We calculated the maximum atomic spin moment and band gap of 6 crystals of three elements with HSE06, using the unnamed code, and the results are given below. All structures had first been relaxed with r2SCAN.

| crystal | max. spin moment of an atom (μB) | band gap (eV) |
|---|---|---|
| Th2MnN3 (Immm) | 2.764 | 0.00 |
| MgTiPt2 (P4/mmm) | 0.645 | 0.00 |
| Al3Co8Si5 (P1) | 0.937 | 0.00 |
| MnCd3S4 (Pmm2) | 4.301 | 2.32 |
| FeSbO4 (I-4m2) | 4.010 | 4.04 |
| ZrMnF6 (Fm-3m) | 4.282 | 5.51 |

A larger band gap tended to go with a larger maximum atomic spin moment. This did not hold for FeSbO4 and MnCd3S4. FeSbO4 had a larger band gap (4.04 eV, against 2.32 eV for MnCd3S4), and yet its maximum atomic spin moment was smaller: 4.010 μB against 4.301 μB.